**Calculated maximum atomic spin moment and density of states near the Fermi level for films with (110) faces**

This table lists the maximum atomic spin moment and density of states near the Fermi level of 10 films with (110) faces. We calculate all values with PBE in CP2K 2026.2. All structures use geometries that PBEsol relaxed beforehand.

| crystal | crystal structure | film | max. spin moment of an atom (μB) | DOS within 0.2 eV of the Fermi level (states/eV per atom) |
|---|---|---|---|---|
| TiCrN2(110) | P4/mmm | 8.3 Å | 2.88 | 0.299 |
| Cr3Te4(110) | C2/m | 11.2 Å | 3.92 | 0.335 |
| HfCo(110) | CsCl type | 13.2 Å | 1.05 | 0.618 |
| MgFeRh2(110) | – | 8 Å, Mg at the surface | 3.30 | 0.635 |
| TiCo(110) | CsCl type | 16.6 Å | 0.97 | 0.769 |
| FeNi(110) | P4/mmm | 8.7 Å | 3.11 | 0.820 |
| MnRh(110) | CsCl type | 12.7 Å | 4.16 | 0.910 |
| FePt(110) | P4/mmm | 7.6 Å | 3.29 | 1.030 |
| FeRu2Pb(110) | Heusler | 8.8 Å | 3.15 | 1.169 |
| NiPd(110) | P4/mmm | 3.8 Å | 0.89 | 1.562 |

Knowing the density of states near the Fermi level of a crystal here tells little about its maximum atomic spin moment. At 4.16 μB, the maximum atomic spin moment of MnRh(110) is the largest in the table. NiPd(110) sits at the other end with 0.89 μB.